**The transverse speed of sound, bulk modulus and volume per atom of crystals that contain selenium**

Using PET-MAD-S 1.6 calculations run in UPET, the transverse speed of sound, bulk modulus and volume per atom were determined for 6 crystals that contain selenium. The results are shown below.

| crystal | structure | transverse speed of sound (km/s) | bulk modulus (GPa) | volume per atom (Å³) |
|---|---|---|---|---|
| Nb4P4Se3S | C2 | 3.291 | 122.00 | 17.1 |
| Ca2TeSe | P4/mmm | 2.751 | 43.94 | 29.4 |
| Mg2SeS | Cm | 2.602 | 52.25 | 24.5 |
| LiSbSe2 | R-3m | 2.180 | 38.69 | 23.2 |
| ZnCd2HgTe2Se2 | Pc | 1.634 | 44.42 | 30.4 |
| CdHg4Te4Se | P1 | 1.292 | 39.88 | 34.2 |

Sorting the crystals by transverse speed of sound reveals a general tendency for the volume per atom to be smaller where the transverse speed of sound is higher. A counterexample is provided by Ca2TeSe, whose transverse speed of sound of 2.751 km/s is higher than the 2.180 km/s of LiSbSe2, while its volume per atom of 29.4 Å³ is larger than that of LiSbSe2, which is 23.2 Å³.